Point defects in crystals that contain palladium: density of states near the Fermi level and substitution energy

The density of states near the Fermi level and substitution energy of 6 point defects in crystals that contain palladium were calculated with r2SCAN, using VASP, and are given in the table.

| crystal | crystal structure | defect | DOS within 0.4 eV of the Fermi level (states/eV per atom) | substitution energy (eV) |
|---|---|---|---|---|
| Pd | fcc | Nb-doped, cell of 27 atoms | 1.375 | -3.0 |
| Ti2PdPt9 | P4/mmm | Ag-doped, cell of 24 atoms | 0.654 | 1.0 |
| AgPd2Sn | P4/mmm | Au-doped, cell of 32 atoms | 0.478 | 0.6 |
| ZrTiPd2Si4 | Pm | As-doped, cell of 32 atoms | 0.339 | -0.2 |
| ThAl8Pd4 | I4/mmm | Ag-doped, cell of 26 atoms | 0.306 | 1.8 |
| In3Pd2 | P-3m1 | Co-doped, cell of 30 atoms | 0.301 | 1.7 |

Crystals with a higher density of states near the Fermi level mostly have a lower substitution energy, with some exceptions. Compare Ag-doped Ti2PdPt9 and As-doped ZrTiPd2Si4. Ag-doped Ti2PdPt9 has a higher density of states near the Fermi level (0.654 states/eV per atom vs 0.339 states/eV per atom), but its substitution energy is higher: 1.0 eV vs -0.2 eV. The density of states near the Fermi level of Nb-doped Pd, 1.375 states/eV per atom, is the highest in the table. That of Co-doped In3Pd2, 0.301 states/eV per atom, is the lowest. Neutral defects only. Energies assume exchange of atoms with the pure elements.